For 9 crystals of two elements, the density of states near the Fermi level, Fermi velocity and density were calculated with r2SCAN using GPAW. The results are tabulated below. The mean atomic masses were derived from the formulas alone.

\begin{tabular}{lrrrrr}
\hline
crystal & structure & DOS within 0.2 eV of the Fermi level (states/eV per atom) & mean atomic mass (u) & mean Fermi velocity (×10⁵ m/s) & density (g/cm³) \\
\hline
KC2 & I4/mmm & 1.30 & 21 & 1.1 & 1.6 \\
Nb3Sn & Cu3Au type & 0.95 & 99 & 3.0 & 8.8 \\
NiW2 & fluorite & 1.22 & 142 & 4.0 & 15.0 \\
TaAl3 & Cmmm & 0.45 & 65 & 5.8 & 6.7 \\
LiTl & Fd-3m & 0.22 & 106 & 7.7 & 8.1 \\
TaGe2 & I4/mmm & 0.26 & 109 & 8.4 & 11.2 \\
Hg2Pt & antifluorite & 0.31 & 199 & 11.4 & 14.7 \\
Ga2Cu & antifluorite & 0.29 & 68 & 13.0 & 7.1 \\
In2Cu & antifluorite & 0.32 & 98 & 13.2 & 7.8 \\
\hline
\end{tabular}

The mean atomic mass mostly rose with the density across the table. Against this, Nb3Sn had a higher density than LiTl (8.8 g/cm³ and 8.1 g/cm³), while its mean atomic mass was lower (99 u and 106 u). Despite heavier atoms, LiTl fell below Nb3Sn in density. The larger volume per atom of LiTl, 21.7 Å³ against 18.7 Å³, explained this, as density is the mean atomic mass over the volume per atom. Of all entries, NiW2 gave the highest density (15.0 g/cm³) and KC2 the lowest (1.6 g/cm³).